Below are 8 point defects in crystals that contain oxygen with their change in volume per atom, distance to the site's neighbours and maximum gap near the Fermi level. All values were calculated with WC using GPAW.

| crystal | crystal structure | defect | change in volume (%) | mean distance to neighbours (Å) | max. gap near the Fermi level (eV) |
|---|---|---|---|---|---|
| Y2O3 | P-3m1 | 11.1% As | 16.84 | 2.7368 | 2.23 |
| LiNbO2 | P6_3/mmc | 25% Se | 19.53 | 2.6098 | 0.91 |
| LiH2BrO | Cmcm | 25% Te | 4.20 | 2.4439 | 2.97 |
| ZnO | zinc blende | 12.5% Pb | 7.93 | 2.2412 | 0.70 |
| In2CdO4 | spinel | 25% Ga | -4.31 | 2.0522 | 1.01 |
| HfSiO4 | I4_1/amd | 25% Re | 4.37 | 1.8651 | 1.67 |
| CaLi2SiO4 | I-42m | Ge-doped, cell of 32 atoms | 1.56 | 1.7757 | 4.76 |
| TiSi2O6 | C222 | 16.7% F | 0.47 | 1.7731 | 3.35 |

Y2O3 with 11.1% As comes out on top for distance to the site's neighbours with 2.7368 Å, while TiSi2O6 with 16.7% F sits at the bottom with 1.7731 Å. On the whole, a larger distance to the site's neighbours goes along with a larger change in volume per atom in this table. Compare In2CdO4 with 25% Ga with Ge-doped CaLi2SiO4. Although the distance to the site's neighbours of In2CdO4 with 25% Ga is larger (2.0522 Å against 1.7757 Å), its change in volume per atom is smaller, at -4.31 % against 1.56 %. On average, the distance to the site's neighbours is 1.8046 Å for the 3 crystals that contain silicon and 2.4168 Å for the rest.